Table of Fermi velocity and density for crystals of two elements

Below are the Fermi velocity and density of 9 crystals of two elements. All values come from PBE calculations run in VASP 6.6.1. As is usual for PBE, volumes run slightly large and densities slightly small compared with measurements.

| crystal | mean Fermi velocity (×10⁵ m/s) | density (g/cm³) |
|---|---|---|
| FeSi2 (fluorite) | 4.17 | 4.76 |
| NiP (NiAs type) | 5.61 | 5.92 |
| MoN (wurtzite) | 3.62 | 7.70 |
| CrCo3 (R-3m) | 2.57 | 8.70 |
| MnCo3 (C2/m) | 1.92 | 8.79 |
| Zr2Au (I4/mmm) | 4.17 | 9.86 |
| AuPd (CsCl type) | 4.49 | 15.11 |
| PtMo (CsCl type) | 3.91 | 15.11 |
| AlW3 (P2/m) | 3.96 | 15.15 |

The density is highest for AlW3 (15.15 g/cm³) and lowest for FeSi2 (4.76 g/cm³). The density does not follow the Fermi velocity in any obvious way here.